Mean nearest-neighbour distance and density of crystals that contain tin

I calculated mean nearest-neighbour distance and density for 14 crystals that contain tin with r2SCAN, using VASP. The results are collected in the table below.

| crystal | mean nearest-neighbour distance (Å) | density (g/cm³) |
|---|---|---|
| ZrSnS4 (I-4m2) | 2.531 | 3.6 |
| La2MgAu2Sn (P3m1) | 2.930 | 8.5 |
| Ba4CaSn5O15 (P4/mmm) | 2.218 | 6.8 |
| Si4GeSn2C3 (Cm) | 2.036 | 4.6 |
| Si3Ge2SnC2 (Amm2) | 2.074 | 4.7 |
| Ge5SnPb4 (I-4) | 2.704 | 7.0 |
| Si4GeSn3 (P3m1) | 2.506 | 4.4 |
| ZrSn3O8 (I-42m) | 2.019 | 6.9 |
| Ba4TiSn3S12 (I4mm) | 2.557 | 4.1 |
| Si4Ge5Sn2C (Cm) | 2.315 | 4.7 |
| AgSn3 (Cu3Au type) | 3.271 | 7.8 |
| K2SnCl6 (P2_1/c) | 2.614 | 2.7 |
| Sr2TiSnO6 (P4/mbm) | 2.111 | 5.8 |
| Ba2ScSnO6 (Fm-3m) | 2.244 | 6.1 |

I find the highest density for La2MgAu2Sn (8.5 g/cm³) and the lowest for K2SnCl6 (2.7 g/cm³). The mean nearest-neighbour distance and the density do not appear to be related in any clear way here.